**Computed volume per atom and density for crystals of space group Fmmm**

We consider 14 crystals of space group Fmmm. Their volume per atom and density were calculated at the MACE-MPA-0 level with MACE and are listed in the table.

| crystal | volume per atom (Å³) | density (g/cm³) |
|---|---|---|
| ZrSi4GeSn2O16 | 10.105 | 5.269 |
| FeNi | 11.474 | 8.288 |
| MnFe4Co6Ni4Pd | 11.655 | 8.665 |
| Al2Co3Au3 | 14.300 | 11.927 |
| WMo2 | 15.799 | 13.164 |
| W2Mo | 15.913 | 16.127 |
| Pd2SeO | 16.824 | 7.595 |
| MgSnPb | 26.883 | 7.211 |
| Cs2Pd2PtS4 | 28.627 | 5.169 |
| GaTlTeSe | 30.701 | 6.500 |
| CsSnPbCl5 | 33.401 | 3.953 |
| CaBiI | 35.909 | 5.795 |
| CsSnPbBr5 | 37.489 | 4.753 |
| CsSnPbI5 | 44.815 | 5.064 |

A larger volume per atom is mostly accompanied by a lower density in this set, though not in every case. An example that departs from the trend is W2Mo. Its volume per atom of 15.913 Å³ lies above the 10.105 Å³ of ZrSi4GeSn2O16, yet its density is higher: 16.127 g/cm³ against 5.269 g/cm³. The higher density of W2Mo compared with ZrSi4GeSn2O16, despite its larger volume per atom, follows from the mean atomic mass. The atoms of W2Mo weigh 154.5 u on average, those of ZrSi4GeSn2O16 only 32.1 u, and since density is mean atomic mass over volume per atom, this outweighs the difference in volume. Averaged over the 4 crystals that contain caesium, the density is 4.735 g/cm³. For the remaining crystals, the average is 9.054 g/cm³.